## Calculated maximum gap near the Fermi level and maximum shift of a host atom of point defects in crystals that contain phosphorus

The maximum gap near the Fermi level and maximum shift of a host atom of 12 point defects in crystals that contain phosphorus were calculated with PBE in VASP and are tabulated below.

<table>
<tr><th>crystal</th><th>crystal structure</th><th>defect</th><th>max. gap near the Fermi level (eV)</th><th>max. shift of a host atom (Å)</th></tr>
<tr><td>B4SbP3</td><td>P-43m</td><td>P-on-B antisite, cell of 32 atoms</td><td>0.22</td><td>0.309</td></tr>
<tr><td>Y3ZnTlP4</td><td>P-43m</td><td>Y vacancy, cell of 35 atoms</td><td>0.85</td><td>0.253</td></tr>
<tr><td>BP</td><td>I-4m2</td><td>P-on-B antisite, +1.6% biaxial strain in the (001) plane, cell of 32 atoms</td><td>0.47</td><td>0.233</td></tr>
<tr><td>In3AsP2</td><td>I-4m2</td><td>In vacancy (next to 4 P), cell of 29 atoms</td><td>0.20</td><td>0.172</td></tr>
<tr><td>AlP</td><td>zinc blende</td><td>Al-on-P antisite, cell of 32 atoms</td><td>0.41</td><td>0.168</td></tr>
<tr><td>Al3InSb2AsP</td><td>Pmm2</td><td>Al-on-In antisite, cell of 32 atoms</td><td>0.48</td><td>0.143</td></tr>
<tr><td>RuP4</td><td>P-1</td><td>Ru vacancy (site 1 of 2), cell of 29 atoms</td><td>0.40</td><td>0.139</td></tr>
<tr><td>MgSnP2</td><td>I-42d</td><td>Mg-on-Sn antisite, cell of 32 atoms</td><td>1.23</td><td>0.080</td></tr>
<tr><td>Al4GaAs2P3</td><td>Imm2</td><td>As-on-P antisite (next to 4 Al), cell of 30 atoms</td><td>1.46</td><td>0.071</td></tr>
<tr><td>Ga2AsP</td><td>R3m</td><td>P-on-As antisite, cell of 28 atoms</td><td>0.78</td><td>0.069</td></tr>
<tr><td>Al2AsP</td><td>R3m</td><td>P-on-As antisite, cell of 52 atoms</td><td>1.44</td><td>0.068</td></tr>
<tr><td>GaAlP2</td><td>R3m</td><td>Ga-on-Al antisite, cell of 28 atoms</td><td>1.63</td><td>0.006</td></tr>
</table>

In most cases the maximum shift of a host atom is smaller where the maximum gap near the Fermi level is larger. The Y vacancy in Y3ZnTlP4 departs from this: its maximum gap near the Fermi level is larger than that of the Ru vacancy in RuP4 (0.85 eV against 0.40 eV), yet its maximum shift of a host atom is larger (0.253 Å against 0.139 Å). Of the crystals listed, the P-on-B antisite in B4SbP3 has the largest maximum shift of a host atom (0.309 Å) and the Ga-on-Al antisite in GaAlP2 the smallest maximum shift of a host atom (0.006 Å). Crystals that contain gallium, 3 in number, average a maximum shift of a host atom of 0.049 Å, the others 0.174 Å.